For 7 crystals of three elements, the mean nearest-neighbour distance, formation energy and density were calculated with PET-MAD-S 1.6 in UPET 0.3.1 and are given in the table.

```
crystal,structure,mean nearest-neighbour distance (Å),formation energy (eV/atom),density (g/cm³)
SnBi2Se4,Cccm,2.9272,-0.35,6.90
In4SbN3,Pmm2,2.2594,0.06,6.81
ScPt3B,Pm-3m,2.2928,-0.68,14.02
ZrTa3C4,R-3m,2.2510,-0.83,12.24
TiIrSi2,Pmn2_1,2.5018,-0.62,8.73
Sn3Te2Se,I4/mmm,3.0743,-0.31,6.18
TiRu2Si,Heusler,2.5816,-0.98,8.72
```

Crystals with a higher density tend to have a lower formation energy. This does not hold for ScPt3B and TiRu2Si. The density of ScPt3B is higher, 14.02 g/cm³ against 8.72 g/cm³, while its formation energy is higher, -0.68 eV/atom against -0.98 eV/atom.